Calculated density of states near the Fermi level and substitution energy for 11 point defects in crystals that contain molybdenum are tabulated here. Method: LDA, program: Quantum ESPRESSO 7.5.

\begin{tabular}{lrrrr}
\hline
crystal & crystal structure & defect & DOS within 0.4 eV of the Fermi level (states/eV per atom) & substitution energy (eV) \\
\hline
WMo3N4 & P-6m2 & Cl-doped, cell of 32 atoms & 0.44 & 4.609 \\
TaWMo3P5 & P3m1 & B-doped, cell of 40 atoms & 0.38 & 1.285 \\
CrWMo2N4 & P-3m1 & In-doped, cell of 32 atoms & 0.46 & 4.152 \\
WMo2C3 & P-6m2 & V-doped, cell of 24 atoms & 0.26 & 0.101 \\
TiMoN2 & P-6m2 & C-doped, cell of 36 atoms & 0.36 & 1.976 \\
MoN & P6\_3/mmc & Sb-doped, cell of 32 atoms & 0.41 & 4.796 \\
TiAl3Mo3 & R3 & Zr-doped, cell of 35 atoms & 0.79 & 0.560 \\
Mo & bcc & V-doped, cell of 32 atoms & 0.61 & -0.487 \\
MoSiC2 & P3m1 & As-doped, cell of 32 atoms & 0.38 & 0.732 \\
WMoB4 & R3m & Se-doped, cell of 24 atoms & 0.25 & 3.796 \\
MoP & WC type & C-doped, cell of 36 atoms & 0.40 & 2.417 \\
\hline
\end{tabular}

The density of states near the Fermi level spans 0.25 states/eV per atom (Se-doped WMoB4) to 0.79 states/eV per atom (Zr-doped TiAl3Mo3). Knowing the substitution energy of a crystal here says little about its density of states near the Fermi level. The mean density of states near the Fermi level is 0.36 states/eV per atom among the 5 crystals that contain tungsten and 0.49 states/eV per atom among the rest.

All defects are taken as neutral. Energies refer to exchange of atoms with the pure elements.